# Data brief on crystals that contain nickel: density of states near the Fermi level and Fermi velocity

For 14 crystals that contain nickel, I give the density of states near the Fermi level and Fermi velocity below. These are calculated values, obtained with SCAN as implemented in GPAW 26.7.0. Structures had been relaxed with PBE prior to these runs. Mean atomic masses come from the chemical formulas and are not part of the computed results.

```
crystal      structure  DOS within 0.2 eV of the Fermi level (states/eV per atom)  mean atomic mass (u)  mean Fermi velocity (×10⁵ m/s)
FeNi         CsCl type                                                       1.27                  57.3                            3.23
NiMo            P4/mmm                                                       0.96                  77.3                            4.06
AlCoNi            P3m1                                                       0.77                  48.2                            3.10
NiPdSi    half-Heusler                                                       0.63                  64.4                            4.80
ZrNi              Cmcm                                                       0.56                  75.0                            3.58
NiAs         NiAs type                                                       0.54                  66.8                            5.69
GaNiCuPt         F-43m                                                       0.53                  96.8                            5.32
NiGe       zinc blende                                                       0.52                  65.7                            7.95
NiGe         CsCl type                                                       0.48                  65.7                            6.74
NiGe         NiAs type                                                       0.47                  65.7                            7.06
GaNiCuAu         F-43m                                                       0.45                  97.2                            7.83
AlGaNi2         P4/mmm                                                       0.42                  53.5                            6.93
NiSi2         fluorite                                                       0.28                  38.3                            6.92
CoNiSi2           Pmm2                                                       0.23                  43.4                            5.32
```

The highest Fermi velocity in the table belongs to NiGe (zinc blende), at 7.95 ×10⁵ m/s, and the lowest to AlCoNi, at 3.10 ×10⁵ m/s. The Fermi velocity and the density of states near the Fermi level tend to move in opposite directions in this table. I note an exception in NiGe (zinc blende) and CoNiSi2. The Fermi velocity is 7.95 ×10⁵ m/s for NiGe (zinc blende) and 5.32 ×10⁵ m/s for CoNiSi2, and the density of states near the Fermi level is 0.52 states/eV per atom and 0.23 states/eV per atom, so the density of states near the Fermi level of NiGe (zinc blende) is higher.